The table lists the density, effective hole mass and volume per atom of 9 crystals that contain zirconium, calculated with r2SCAN+rVV10 in VASP.

```
crystal     structure  density (g/cm³)  hole mass (mₑ)  volume per atom (Å³)
MgZrGe2O5        P3m1              4.2            4.15                15.005
ZrTiO4          I-4m2              4.4            2.67                12.838
Ba2ZrTiO6      P4/mmm              6.1            1.33                13.847
ZrSiC2         P6_3mc              4.5            0.91                13.261
ZrHf3O8         Pm-3m              9.8            0.71                10.664
BaZrN2         P4/nmm              5.9            0.53                18.103
ZrTiI2N2         Pmm2              5.2            0.34                22.598
Zr2Sn2SeS7       P3m1              4.3            0.34                23.397
Zr3HfSe8        P-4m2              6.3            0.31                23.783
```

In most pairs, the crystal with the larger volume per atom has the smaller effective hole mass. Compare MgZrGe2O5 with ZrHf3O8: the volume per atom is 15.005 Å³ against 10.664 Å³, while the effective hole mass is 4.15 mₑ against 0.71 mₑ, so MgZrGe2O5 has the larger effective hole mass despite the larger volume per atom. Of the crystals listed, 4 contain oxygen. Their mean effective hole mass is 2.21 mₑ, while that of the others is 0.49 mₑ. At 4.15 mₑ, the effective hole mass of MgZrGe2O5 is the largest in the set, and at 0.31 mₑ, that of Zr3HfSe8 is the smallest.